# Computed density, effective electron mass and Poisson's ratio for crystals of space group P3m1

The table lists the density, effective electron mass and Poisson's ratio of 13 crystals of space group P3m1. All values come from calculations with PBEsol in VASP.

| crystal | density (g/cm³) | electron mass (mₑ) | Poisson's ratio |
|---|---|---|---|
| Si2Ge | 3.4 | 0.27 | 0.22 |
| BaAlSiH | 3.9 | 0.27 | 0.19 |
| Zn4Te3Se | 5.7 | 0.10 | 0.30 |
| Zn3HgSe2S2 | 5.8 | 0.08 | 0.33 |
| AlGa2As3 | 4.8 | 0.05 | 0.25 |
| LaLuO3 | 8.5 | 1.07 | 0.40 |
| Zn3HgTe4 | 6.4 | 0.05 | 0.31 |
| Cs3BiSbBr9 | 4.6 | 0.36 | 0.28 |
| ZnCd2Se3 | 5.6 | 0.06 | 0.35 |
| Mg4SiSnO8 | 3.9 | 0.41 | 0.34 |
| LuScO3 | 7.7 | 0.98 | 0.39 |
| ZnCdSeS | 5.1 | 0.10 | 0.34 |
| ZnCd5Se3S3 | 5.2 | 0.08 | 0.36 |

- The Poisson's ratio ranges from 0.19 for BaAlSiH to 0.40 for LaLuO3.
- In most pairs of crystals, the one with the higher Poisson's ratio also has the higher density.
- One exception involves ZnCd5Se3S3 and Zn3HgTe4. The Poisson's ratio of ZnCd5Se3S3 (0.36) exceeds that of Zn3HgTe4 (0.31), while its density (5.2 g/cm³) is lower than that of Zn3HgTe4 (6.4 g/cm³).
- Among the crystals that contain oxygen, 3 in number, the Poisson's ratio averages 0.38. Among the rest it averages 0.29.